**A table of lattice parameter a and elastic constant C33 for crystals of space group R3**

We report the lattice parameter a and elastic constant C33 of 12 crystals of space group R3, calculated at the rigid-ion Morse level with LAMMPS.

| crystal | a (Å) | C33 (GPa) |
|---|---|---|
| CrFe3O6 | 4.97 | 347 |
| Mg4Ti2SiGeO12 | 5.00 | 293 |
| ZrZn2GeO6 | 5.11 | 364 |
| AlCuSn2O6 | 5.14 | 293 |
| TiNi2SnO6 | 5.17 | 260 |
| TiCo2SnO6 | 5.20 | 230 |
| CrCuSn2O6 | 5.20 | 232 |
| Zr2FeCuO6 | 5.30 | 217 |
| MnZnSn2O6 | 5.31 | 202 |
| ZrTiMn2O6 | 5.32 | 192 |
| CaSc2ZrO6 | 5.46 | 238 |
| BaZrFe2O6 | 5.47 | 215 |

As a general tendency, the elastic constant C33 is lower in crystals whose lattice parameter a is larger. For CaSc2ZrO6 and Zr2FeCuO6 the pattern is reversed: CaSc2ZrO6 leads in lattice parameter a (5.46 Å against 5.30 Å), yet its elastic constant C33 is higher (238 GPa against 217 GPa). BaZrFe2O6 and ZrTiMn2O6 do not follow the tendency either, since BaZrFe2O6 has the larger lattice parameter a (5.47 Å vs. 5.32 Å) while its elastic constant C33 is higher than that of ZrTiMn2O6 (215 GPa vs. 192 GPa). The mean lattice parameter a comes to 5.33 Å across the 5 crystals that contain zirconium, and to 5.14 Å across the others. BaZrFe2O6 shows the largest lattice parameter a in the table, at 5.47 Å, while CrFe3O6 shows the smallest, at 4.97 Å.